**Table of Fermi velocity and density of states near the Fermi level for crystals of space group P4/mmm that contain silicon**

Listed below are 12 crystals of space group P4/mmm that contain silicon with their Fermi velocity and density of states near the Fermi level. These are calculated values, obtained with r2SCAN in VASP. All structures had first been relaxed with PBE, and the calculations were made on those. Unlike the other columns, the mean atomic mass is taken from the formula rather than from the calculations.

```json
[
  {"crystal": "CoMoSi2", "mean Fermi velocity (×10⁵ m/s)": 3.7, "DOS within 0.2 eV of the Fermi level (states/eV per atom)": 0.706, "mean atomic mass (u)": 52.8},
  {"crystal": "Mn2HgSi", "mean Fermi velocity (×10⁵ m/s)": 4.3, "DOS within 0.2 eV of the Fermi level (states/eV per atom)": 0.505, "mean atomic mass (u)": 84.6},
  {"crystal": "Pt2SiGe", "mean Fermi velocity (×10⁵ m/s)": 7.1, "DOS within 0.2 eV of the Fermi level (states/eV per atom)": 0.461, "mean atomic mass (u)": 122.7},
  {"crystal": "CoNiSi2", "mean Fermi velocity (×10⁵ m/s)": 4.2, "DOS within 0.2 eV of the Fermi level (states/eV per atom)": 0.523, "mean atomic mass (u)": 43.4},
  {"crystal": "CoRuSi2", "mean Fermi velocity (×10⁵ m/s)": 4.1, "DOS within 0.2 eV of the Fermi level (states/eV per atom)": 0.410, "mean atomic mass (u)": 54.0},
  {"crystal": "TiNbSiC", "mean Fermi velocity (×10⁵ m/s)": 5.2, "DOS within 0.2 eV of the Fermi level (states/eV per atom)": 0.429, "mean atomic mass (u)": 45.2},
  {"crystal": "AlNi2Si", "mean Fermi velocity (×10⁵ m/s)": 8.1, "DOS within 0.2 eV of the Fermi level (states/eV per atom)": 0.260, "mean atomic mass (u)": 43.1},
  {"crystal": "HfSiCN", "mean Fermi velocity (×10⁵ m/s)": 8.7, "DOS within 0.2 eV of the Fermi level (states/eV per atom)": 0.259, "mean atomic mass (u)": 58.1},
  {"crystal": "HfWSi2", "mean Fermi velocity (×10⁵ m/s)": 4.3, "DOS within 0.2 eV of the Fermi level (states/eV per atom)": 0.556, "mean atomic mass (u)": 104.6},
  {"crystal": "Co2SiGe", "mean Fermi velocity (×10⁵ m/s)": 4.7, "DOS within 0.2 eV of the Fermi level (states/eV per atom)": 0.382, "mean atomic mass (u)": 54.6},
  {"crystal": "CoPdSi2", "mean Fermi velocity (×10⁵ m/s)": 4.4, "DOS within 0.2 eV of the Fermi level (states/eV per atom)": 0.629, "mean atomic mass (u)": 55.4},
  {"crystal": "Ti2SiGe", "mean Fermi velocity (×10⁵ m/s)": 3.9, "DOS within 0.2 eV of the Fermi level (states/eV per atom)": 0.559, "mean atomic mass (u)": 49.1}
]
```

In the table, CoMoSi2 has the highest density of states near the Fermi level and HfSiCN the lowest density of states near the Fermi level, with values of 0.706 states/eV per atom and 0.259 states/eV per atom respectively. There is a general tendency for the Fermi velocity to be lower where the density of states near the Fermi level is higher. This does not hold for CoPdSi2 and CoRuSi2. The density of states near the Fermi level of CoPdSi2 is higher, at 0.629 states/eV per atom against 0.410 states/eV per atom, but its Fermi velocity is higher, at 4.4 ×10⁵ m/s against 4.1 ×10⁵ m/s.